The table below lists the density of states near the Fermi level, change in volume per atom and distance to the site's neighbours of 11 point defects in crystals that contain silver, calculated with PBE in the unnamed plane-wave code.

```
crystal        crystal structure                                           defect  DOS within 0.4 eV of the Fermi level (states/eV per atom)  change in volume (%)  mean distance to neighbours (Å)
NaSc2AgTe2Se2             P4/mmm                       Mg-doped, cell of 32 atoms                                                      0.265                  0.15                             2.84
CuAgSn                    I4/mmm                                           25% Au                                                      0.349                  3.58                             2.91
Ni2AgSn                     R-3m  25% Cu, +1.6% biaxial strain in the (111) plane                                                      0.628                 −1.12                             2.58
Ga4FeAgSe8                    C2                       Bi-doped, cell of 28 atoms                                                      0.317                  2.25                             2.79
InAg6Sn                     Pmm2                       Ge-doped, cell of 32 atoms                                                      0.308                 −0.90                             3.04
TaAgS3                      Cmcm                       Re-doped, cell of 30 atoms                                                      0.151                 −1.14                             2.53
Al4CoAg                     R-3m                       Ga-doped, cell of 24 atoms                                                      0.446                  2.44                             2.64
ScAg2                     I4/mmm                                         11.1% Hf                                                      0.431                 −0.19                             2.94
AlCu3Ag3Sn                    Pm                       Pd-doped, cell of 32 atoms                                                      0.295                  0.46                             2.86
NaSc2AgTe4                P4/mmm                        I-doped, cell of 32 atoms                                                      0.312                  0.96                             3.16
Ag3Sb                       Pmmn  12.5% Si, +1% biaxial strain in the (010) plane                                                      0.271                 −0.95                             2.95
```

With 3.16 Å, the distance to the site's neighbours of I-doped NaSc2AgTe4 is the largest in this table. The distance to the site's neighbours of Re-doped TaAgS3, 2.53 Å, is the smallest. No clear connection between the distance to the site's neighbours and the change in volume per atom can be seen in this table. The 3 crystals that contain scandium have a mean distance to the site's neighbours of 2.98 Å, the others one of 2.79 Å.